## Point defects in crystals that contain zinc, calculated outward shift of the neighbours, defect formation energy, maximum shift of a host atom and maximum gap near the Fermi level

The table below lists the outward shift of the neighbours, defect formation energy, maximum shift of a host atom and maximum gap near the Fermi level of 9 point defects in crystals that contain zinc, calculated with WC in SIESTA.

| crystal | crystal structure | defect | mean outward shift of neighbours (Å) | defect formation energy (eV) | max. shift of a host atom (Å) | max. gap near the Fermi level (eV) |
|---|---|---|---|---|---|---|
| InGaZnO4 | R3m | Ga vacancy, cell of 27 atoms | 0.1 | 8.6 | 0.427 | 1.23 |
| Zn2SiO4 | I-42d | Zn vacancy, cell of 27 atoms | 0.0 | 6.7 | 0.148 | 3.01 |
| MgZn2O3 | C2/m | O vacancy (site 2 of 4), cell of 23 atoms | 0.0 | 5.2 | 0.218 | 1.19 |
| Zn2SeS | Cm | S vacancy (site 1 of 3), cell of 35 atoms | -0.2 | 3.9 | 0.661 | 1.96 |
| Mg2ZnCdTe4 | Cm | Te vacancy (next to 3 Mg and 1 Zn), cell of 31 atoms | -0.2 | 3.2 | 0.792 | 1.30 |
| Mg3Zn2CdO6 | P3m1 | Zn-on-Mg antisite (site 2 of 3), cell of 36 atoms | 0.0 | 2.3 | 0.027 | 0.87 |
| Zn5TeC2 | P-62m | Zn vacancy (site 2 of 2), −2% biaxial strain in the (0001) plane, cell of 23 atoms | 0.0 | 2.2 | 0.419 | 0.33 |
| ZnGeCl6 | – | Ge-on-Zn antisite, sheet, cell of 32 atoms | 0.2 | 1.2 | 0.189 | 2.59 |
| MgZnO2 | P4/mmm | Mg-on-Zn antisite, −0.75% biaxial strain in the (001) plane, cell of 32 atoms | 0.0 | -2.7 | 0.027 | 1.98 |

The largest maximum gap near the Fermi level in the table was found for the Zn vacancy in Zn2SiO4, at 3.01 eV. The smallest maximum gap near the Fermi level was that of the Zn vacancy in Zn5TeC2, at 0.33 eV. In this table, the maximum gap near the Fermi level and the maximum shift of a host atom showed no clear relation to each other. The maximum gap near the Fermi level hardly separated the S vacancy in Zn2SeS (1.96 eV) from the Mg-on-Zn antisite in MgZnO2 (1.98 eV). The maximum shift of a host atom did: 0.661 Å for the S vacancy in Zn2SeS, 0.027 Å for the Mg-on-Zn antisite in MgZnO2. All defects were treated as neutral. Their energies refer to atoms exchanged with the pure elements.